# Electronic permittivity and minimum optical phonon frequency for crystals of three elements

For 16 crystals of three elements, the electronic permittivity and minimum optical phonon frequency were calculated in the unnamed code at the PBEsol level and are listed in the table.

```
crystal   structure  electronic relative permittivity  min. optical phonon at Γ (cm⁻¹)
Li2SiF6        P321                               2.0                               88
Zn3BeTe4      P-43m                               8.6                               55
TiSiO4        F-43m                               2.6                               28
SrTiO3       I4/mcm                               6.3                              −67
Li2GeF6        P321                               2.1                               75
ZrHf3O8        Amm2                               5.3                               82
RbReO4       I4_1/a                               2.7                               42
Rb2PtCl6      Fm-3m                               3.3                               45
Li2HfF6       P-31m                               2.3                              153
Y3NbO7         Cmcm                               5.0                              −98
GaAlP2         P3m1                               9.4                               53
InPO4      I4_1/amd                               3.5                               98
LiNbO3          R3c                               5.4                              148
LiTaO3          R3c                               5.1                              139
Si2N2O       Cmc2_1                               3.4                              178
B4AsP3          R3m                               9.5                              137
```

We see no clear link between the electronic permittivity and the minimum optical phonon frequency among these crystals. Similar electronic permittivities do not imply similar minimum optical phonon frequencies: Y3NbO7 and LiTaO3 have electronic permittivities of 5.0 and 5.1 but minimum optical phonon frequencies of −98 cm⁻¹ and 139 cm⁻¹. B4AsP3 has the highest electronic permittivity, at 9.5. Li2SiF6 has the lowest, at 2.0. The mean electronic permittivity is 7.5 for the 3 crystals that contain phosphorus and 4.2 for all others. Negative values here are imaginary frequencies rather than real ones, and they indicate that the structure is unstable in this form.